### Calculated Poisson's ratio and density for crystals of space group C2/m

The following 8 crystals of space group C2/m were calculated with MACE-MPA-0+D3(BJ) in MACE 0.3.16. The table gives their Poisson's ratio and density.

| crystal | Poisson's ratio | density (g/cm³) |
|---|---|---|
| Ga2SeS4 | 0.269 | 3.67 |
| As2S3 | 0.284 | 3.75 |
| Mg4ZnO5 | 0.225 | 4.27 |
| CaMg2I6 | 0.265 | 4.38 |
| Sr4MgZnB4O12 | 0.293 | 4.41 |
| LaAlCu2O4 | 0.373 | 5.45 |
| LaAlAg2O4 | 0.356 | 6.26 |
| LaAlAu2O4 | 0.354 | 8.90 |

As a rule, the density rises as the Poisson's ratio rises, although individual crystals deviate. One exception is Ga2SeS4 compared with Mg4ZnO5. Its Poisson's ratio of 0.269 exceeds the 0.225 of Mg4ZnO5, while its density of 3.67 g/cm³ is lower than the 4.27 g/cm³ of Mg4ZnO5. For LaAlCu2O4 0.373, LaAlAg2O4 0.356, LaAlAu2O4 0.354, where only one element changes down a group, each step gives a smaller value of Poisson's ratio.